### On the minimum direct gap and effective electron mass of crystals that contain phosphorus

For 12 crystals that contain phosphorus, the table gives the minimum direct gap and effective electron mass as calculated with PBE+D3(BJ) in GPAW. The geometries come from an earlier relaxation with PBE. The mean atomic mass requires no calculation of the crystal. It follows from the formula alone.

| crystal | structure | minimum direct gap (eV) | electron mass (mₑ) | mean atomic mass (u) |
|---|---|---|---|---|
| AlPO4 | P6_3mc | 5.4 | 0.60 | 20 |
| LiCdPO4 | I-4 | 3.8 | 0.57 | 31 |
| Al2AsP | R3m | 2.1 | 0.33 | 40 |
| CdP2 | Pna2_1 | 1.7 | 0.54 | 58 |
| Li4CdP2 | R-3m | 1.4 | 0.54 | 29 |
| GaBP2 | P3m1 | 1.0 | 0.32 | 36 |
| Al2InAsP2 | P3m1 | 0.9 | 0.36 | 51 |
| Ga3In2P5 | Imm2 | 0.9 | 0.07 | 59 |
| AlGa7As5P3 | Cm | 0.8 | 0.06 | 61 |
| AlIn5P6 | P3m1 | 0.8 | 0.07 | 66 |
| Ga5As4P | I-4 | 0.5 | 0.03 | 68 |
| Ga8SbP7 | Cm | 0.5 | 0.10 | 56 |

Averaged over the 5 crystals that contain gallium, the minimum direct gap is 0.7 eV. Over the remaining crystals it is 2.3 eV. Crystals with a larger minimum direct gap tend to have a larger effective electron mass as well, though not without exception. Compare Al2AsP and Li4CdP2: the first has the larger minimum direct gap, 2.1 eV against 1.4 eV, but its effective electron mass is smaller, 0.33 mₑ against 0.54 mₑ. The calculations say nothing about whether each of these crystals can be made. Some of them have so far existed only on paper.